**Mean nearest-neighbour distance, Poisson's ratio and transverse speed of sound across crystals that contain nitrogen**

What follows is a table of 9 crystals that contain nitrogen, each given with its mean nearest-neighbour distance, Poisson's ratio and transverse speed of sound. None of these figures was measured: they come from calculations with SevenNet-0, carried out in SevenNet 0.13.0.

\begin{tabular}{lrrrr}
\hline
crystal & structure & mean nearest-neighbour distance (Å) & Poisson's ratio & transverse speed of sound (km/s) \\
\hline
MgCdNF & P3m1 & 2.069 & 0.37 & 2.1 \\
InN & rock salt & 2.355 & 0.32 & 2.9 \\
HfTa2Nb4N7 & C2/m & 2.193 & 0.36 & 3.0 \\
Hf3C2N & Immm & 2.295 & 0.27 & 3.2 \\
ZrTiVN3 & P-3m1 & 2.148 & 0.35 & 3.6 \\
Zr2HfTi3N6 & P3m1 & 2.194 & 0.32 & 3.8 \\
Mg2SiSnN4 & Pc & 1.884 & 0.28 & 4.2 \\
Si3Ge2SnN8 & C2 & 1.782 & 0.30 & 4.4 \\
ScAl3Ga2N6 & C2/m & 2.034 & 0.24 & 5.3 \\
\hline
\end{tabular}

The table points to an inverse tendency: the transverse speed of sound mostly declines as the Poisson's ratio grows. One departure from the rule concerns Zr2HfTi3N6 and Hf3C2N. Although Zr2HfTi3N6 has the higher Poisson's ratio (0.32, compared with 0.27), its transverse speed of sound of 3.8 km/s is higher than the 3.2 km/s of Hf3C2N.